**Calculated values for iodine-doped crystals: distance to the site's neighbours and change in volume per atom**

For 16 iodine-doped crystals, the distance to the site's neighbours and change in volume per atom were computed with UPET 0.3.1 using PET-OMat-S. The values are collected in the table below.

| crystal | crystal structure | defect | mean distance to neighbours (Å) | change in volume (%) |
|---|---|---|---|---|
| TeSe | C2 | I-doped, cell of 36 atoms | 3.1293 | 0.418 |
| YSe | I4/mmm | I-doped, −2.4% biaxial strain in the (001) plane, cell of 32 atoms | 2.9980 | 0.696 |
| Zn4TeSe2S | Pmm2 | I-doped, cell of 32 atoms | 2.8372 | 0.978 |
| MgHgTeSe | R3m | I-doped, cell of 32 atoms | 3.1014 | 0.994 |
| MgSe | rock salt | I-doped, cell of 54 atoms | 2.9773 | 1.026 |
| Cd4TeSe3 | P3m1 | I-doped, +2.4% biaxial strain in the (0001) plane, cell of 32 atoms | 3.0926 | 1.402 |
| GeSe2 | I-42d | I-doped, cell of 48 atoms | 2.7466 | 1.463 |
| Al2S3 | Cc | I-doped, cell of 30 atoms | 2.6252 | 1.878 |
| Mg2SeS | P-4m2 | I-doped, cell of 32 atoms | 2.9019 | 2.024 |
| TlCl | rock salt | I-doped, cell of 32 atoms | 3.4242 | 2.048 |
| MgZnSe2 | P3m1 | I-doped, cell of 36 atoms | 2.9490 | 2.162 |
| CuBSe2 | I-42d | I-doped, cell of 32 atoms | 2.4648 | 2.316 |
| LiGaSe2 | Pna2_1 | I-doped, cell of 32 atoms | 2.8537 | 2.577 |
| Hg4SeS3 | P-43m | I-doped, cell of 32 atoms | 3.1036 | 2.938 |
| Bi4SeS | P-3m1 | I-doped, cell of 36 atoms | 3.3285 | 3.026 |
| ZnS | R3m | I-doped, cell of 30 atoms | 2.7768 | 3.098 |

At the upper end of the change in volume per atom values stands I-doped ZnS with 3.098 %. The lower end is held by I-doped TeSe, with 0.418 %. Ordering the crystals by distance to the site's neighbours does not bring any clear order into their values of change in volume per atom. A close match in distance to the site's neighbours does not guarantee a similar change in volume per atom. For I-doped GeSe2 and I-doped ZnS, the distance to the site's neighbours is 2.7466 Å and 2.7768 Å, whereas the change in volume per atom is 1.463 % and 3.098 %.